This entry records substitution energy and change in volume per atom of 17 tin-doped crystals. The values were calculated with LDA, using CP2K.

```
crystal     crystal structure                      defect  substitution energy (eV)  change in volume (%)
GeSb2Te2S2                R3m  Sn-doped, cell of 28 atoms                    -0.292                   1.5
Na4HgP2                  R-3m  Sn-doped, cell of 28 atoms                     1.412                   3.0
GeSb2Te4                 R-3m  Sn-doped, cell of 28 atoms                    -0.409                   1.2
ZnTe                 wurtzite  Sn-doped, cell of 36 atoms                     1.755                   2.7
TiSb2                  I4/mcm  Sn-doped, cell of 24 atoms                     0.206                  -0.1
AlGa2SbAs2               P3m1  Sn-doped, cell of 24 atoms                     1.278                   2.7
Ge                    diamond  Sn-doped, cell of 32 atoms                     0.251                   1.5
Al2SbAs                  C222  Sn-doped, cell of 24 atoms                     1.374                   1.8
Y2AsBr3                P4/mmm  Sn-doped, cell of 24 atoms                     1.063                   2.3
PbO2                     Pnma  Sn-doped, cell of 24 atoms                    -1.857                  -1.3
Zr2CuSb3                P-4m2  Sn-doped, cell of 24 atoms                     0.735                   0.1
Ga2InSb2As               P3m1  Sn-doped, cell of 24 atoms                     0.443                  -0.6
GaBAs2                    R3m  Sn-doped, cell of 28 atoms                     1.755                   1.7
BiIO                   P4/nmm  Sn-doped, cell of 24 atoms                     0.386                  -1.0
YAl2              cubic Laves  Sn-doped, cell of 24 atoms                     0.000                   1.4
Si7Ge                    P3m1  Sn-doped, cell of 32 atoms                     0.609                   1.5
CdP2                   Pna2_1  Sn-doped, cell of 24 atoms                     1.304                   3.0
```

Crystals that contain arsenic, 5 in all, averaged 1.183 eV in substitution energy, against 0.342 eV for the remaining ones. Where the substitution energy was higher, the change in volume per atom was mostly larger too. The comparison of Sn-doped Ga2InSb2As with Sn-doped GeSb2Te2S2 ran the other way. With 0.443 eV against -0.292 eV, Sn-doped Ga2InSb2As had the higher substitution energy, yet its change in volume per atom of -0.6 % was smaller than the 1.5 % of Sn-doped GeSb2Te2S2.